# Results for crystals of space group P2_1/m: density of states near the Fermi level and formation energy

For this part of the work we calculated the density of states near the Fermi level and formation energy of 17 crystals of space group P2_1/m, using PBEsol as implemented in GPAW, and the results are collected in the table below. It should be kept in mind that these calculations say nothing about whether every crystal listed can be synthesised, and some are known only from theory.

```
crystal   DOS within 0.2 eV of the Fermi level (states/eV per atom)  formation energy (eV/atom)
CsRb                                                          1.025                     -0.0073
AlCo2Ni                                                       0.882                     -0.2046
VPt2Si                                                        0.731                     -0.4683
TiMoSi2                                                       0.549                     -0.5841
PbBi                                                          0.515                      0.0224
W3Mo                                                          0.492                     -0.0027
Cu2Pt                                                         0.449                     -0.1058
PdPt2Si                                                       0.440                     -0.3816
HfTaSiGe                                                      0.433                     -0.5407
HfWSiGe                                                       0.428                     -0.2938
HfNbSiGe                                                      0.425                     -0.6495
Hf2SiSn                                                       0.386                     -0.5969
MgSb2                                                         0.330                     -0.0977
TiPtSi2                                                       0.323                     -0.6197
PdPtGe2                                                       0.259                     -0.5303
Ge3C                                                          0.182                      0.8202
Ge3Sn                                                         0.141                      0.0806
```

Among these crystals, Ge3C has the highest formation energy, at 0.8202 eV/atom, while HfNbSiGe has the lowest, at -0.6495 eV/atom. No consistent trend links the formation energy to the density of states near the Fermi level across these crystals. The 8 crystals that contain silicon have a mean formation energy of -0.5168 eV/atom, against -0.0028 eV/atom for the remaining ones.